The table holds calculated substitution energy and density of states near the Fermi level of 12 aluminium-doped crystals. Method: PBE+D3(BJ). Program: GPAW 26.7.0.

| crystal | crystal structure | defect | substitution energy (eV) | DOS within 0.4 eV of the Fermi level (states/eV per atom) |
|---|---|---|---|---|
| TaNbTe2Se2 | P-6m2 | Al-doped, cell of 24 atoms | 2.2 | 0.7 |
| TiSe2 | CdI2 type | Al-doped, cell of 27 atoms | 1.8 | 0.3 |
| TaNbSeS3 | P3m1 | Al-doped, cell of 24 atoms | 2.4 | 0.6 |
| ReSnSeS3 | P3m1 | Al-doped, cell of 24 atoms | -1.8 | 0.4 |
| NbWS4 | P-6m2 | Al-doped, cell of 24 atoms | 2.5 | 0.3 |
| ZrTiTe4 | P2/m | Al-doped, cell of 24 atoms | 1.7 | 0.4 |
| VW2MoS8 | Pmm2 | Al-doped, cell of 24 atoms | 2.4 | 0.3 |
| TiS2 | CdI2 type | Al-doped, cell of 27 atoms | 2.0 | 0.2 |
| Pt3Se4S2 | P-3m1 | Al-doped, cell of 36 atoms | -1.2 | 0.2 |
| TiSnSe4 | P-3m1 | Al-doped, +1% biaxial strain in the (0001) plane, cell of 24 atoms | 1.5 | 0.2 |
| TiVS4 | P-3m1 | Al-doped, −2.4% biaxial strain in the (0001) plane, cell of 24 atoms | 1.0 | 0.4 |
| ZrNbTeS3 | P3m1 | Al-doped, cell of 24 atoms | 1.1 | 0.5 |

Al-doped NbWS4 has the highest substitution energy in the table, 2.5 eV. The lowest substitution energy belongs to Al-doped ReSnSeS3, with -1.8 eV. The substitution energy and the density of states near the Fermi level show no clear relation in this table.

The defects carry no charge. Their energies assume atoms are exchanged with the pure elements.